### Tabulated effective electron mass, volume per atom and effective hole mass of crystals of space group I4/mmm

For 6 crystals of space group I4/mmm, the effective electron mass, volume per atom and effective hole mass were calculated with PBEsol in the unnamed code. The values are collected in the following table.

| crystal | electron mass (mₑ) | volume per atom (Å³) | hole mass (mₑ) |
|---|---|---|---|
| Sc2SeO2 | 2.918 | 14.410 | 0.476 |
| Hf2Pb3O7 | 0.391 | 14.742 | 0.523 |
| Mg3Zn2O5 | 0.270 | 9.504 | 0.841 |
| K2Na3I5 | 0.291 | 37.166 | 1.131 |
| Ba3Ga2O6 | 0.343 | 15.166 | 1.152 |
| SrCu2S2 | 0.263 | 17.144 | 1.254 |

The largest volume per atom in the table belongs to K2Na3I5 (37.166 Å³), the smallest to Mg3Zn2O5 (9.504 Å³). For most pairs of crystals, the one with the larger effective hole mass also has the larger volume per atom.

The comparison of Mg3Zn2O5 with Sc2SeO2 departs from the trend: the effective hole mass is 0.841 mₑ for Mg3Zn2O5 and 0.476 mₑ for Sc2SeO2, but the volume per atom is 9.504 Å³ and 14.410 Å³, so Mg3Zn2O5 has the smaller value. The volume per atom of K2Na3I5 is 37.166 Å³ and that of Ba3Ga2O6 is 15.166 Å³, a clear difference, even though their effective hole mass is nearly equal at 1.131 mₑ and 1.152 mₑ.